Table of crystals of space group R3 that contain oxygen with their computed formation energy, elastic constant C33 and lattice parameter c

The table below lists 12 crystals of space group R3 that contain oxygen with their formation energy, elastic constant C33 and lattice parameter c. All of these values come from PBE calculations run in VASP.

```
crystal     formation energy (eV/atom)  C33 (GPa)   c (Å)
ScIn3O6                          −2.03     211.44  14.711
MgCdSn2O6                        −1.75     178.64  14.646
Fe2SnPbO6                        −1.27     160.94  14.398
LiSn2SbO6                        −1.53     141.56  14.174
Li2PbTeO6                        −1.33     182.91  14.143
LiTiSnSbO6                       −1.97     169.24  14.007
Mg2HfGeO6                        −2.64     253.84  13.994
Mg2ZrGeO6                        −2.59     231.61  13.947
Mg2TiGeO6                        −2.53     268.28  13.921
Ti2GaCuO6                        −2.27     245.84  13.889
LiNbMoO6                         −2.31     170.05  13.752
Al2GaInO6                        −2.31     316.55  13.577
```

The elastic constant C33 spans from 141.56 GPa for LiSn2SbO6 up to 316.55 GPa for Al2GaInO6. In general, a higher elastic constant C33 comes with a lower formation energy in this table, with some exceptions.

Li2PbTeO6 and LiTiSnSbO6 go against the trend. Li2PbTeO6 has the higher elastic constant C33 of the two (182.91 GPa versus 169.24 GPa), but its formation energy of −1.33 eV/atom is higher than the −1.97 eV/atom we get for LiTiSnSbO6. ScIn3O6 and LiNbMoO6 break the pattern too. ScIn3O6 has the higher elastic constant C33 of the two (211.44 GPa against 170.05 GPa), but its formation energy of −2.03 eV/atom is higher than the −2.31 eV/atom of LiNbMoO6. If you replace one element by the one below it in the same group, you might expect a steady trend in elastic constant C33, but Mg2TiGeO6 268.28 GPa, Mg2ZrGeO6 231.61 GPa, Mg2HfGeO6 253.84 GPa shows none. A quick split helps here: the 4 crystals that contain tin come to 162.59 GPa in mean elastic constant C33, the others to 235.06 GPa. It is worth remembering that some of these crystals exist only on paper, and calculations of this kind do not show which of them can be made.